## Lattice parameter a and Young's modulus calculated for crystals of space group P6_3mc

What follows is a table of 12 crystals of space group P6_3mc. The lattice parameter a and Young's modulus given for each were calculated in MACE with MACE-MPA-0+D3(BJ).

```
crystal   a (Å)  Young's modulus (GPa)
TiSiC2     3.14                 148.44
MoSeS      3.22                 101.03
NbAlC2     3.39                 117.70
YGaCO      3.41                 183.14
YAlCO      3.43                 233.89
NbTlC2     3.50                  61.26
YScCO      3.53                 141.97
YInCO      3.60                 137.19
GaSe       3.76                  54.59
GaTe       4.07                  48.62
Cd4HgSe5   4.35                  31.00
NaLi2Sb    4.72                  49.98
```

A higher Young's modulus mostly goes together with a smaller lattice parameter a in this table, although some crystals depart from this. Exceptions exist, and YAlCO and MoSeS provide one. Although YAlCO has the higher Young's modulus of the two, 233.89 GPa against 101.03 GPa, its lattice parameter a of 3.43 Å is larger than that of MoSeS, 3.22 Å. Of all the crystals in the table, YAlCO has the highest Young's modulus, 233.89 GPa, and Cd4HgSe5 the lowest, 31.00 GPa.